Crystals that contain tin and their calculated mean nearest-neighbour distances

Table 1 gives calculated values of mean nearest-neighbour distances for 9 crystals that contain tin. The calculations used PBEsol and were run in VASP. Unlike the other columns, the mean atomic mass comes from the formula alone.

| crystal | mean nearest-neighbour distance (Å) | mean atomic mass (u) |
|---|---|---|
| Cs2BaSnBr5Cl (Amm2) | 3.07 | 95.68 |
| Hf3Fe6Sn2C (P-3m1) | 2.41 | 93.33 |
| Zn2Sn2SbAs2P (C2) | 2.46 | 83.84 |
| Cu3Sn (P6_3/mmc) | 2.60 | 77.34 |
| Zn2Sn2SbP3 (C2) | 2.43 | 72.86 |
| Si3Ge5Sn2 (R3m) | 2.44 | 68.48 |
| Si8GeSn3 (Cm) | 2.42 | 54.45 |
| Sr2TiSnO6 (P4/mmm) | 2.12 | 43.78 |
| Si14GeSn (P-4m2) | 2.37 | 36.53 |

Crystals with a higher mean atomic mass tend to have a larger mean nearest-neighbour distance. One exception concerns Hf3Fe6Sn2C and Si3Ge5Sn2. Of the two, Hf3Fe6Sn2C has the higher mean atomic mass, at 93.33 u compared with 68.48 u. Its mean nearest-neighbour distance of 2.41 Å is nevertheless smaller than the 2.44 Å found for Si3Ge5Sn2.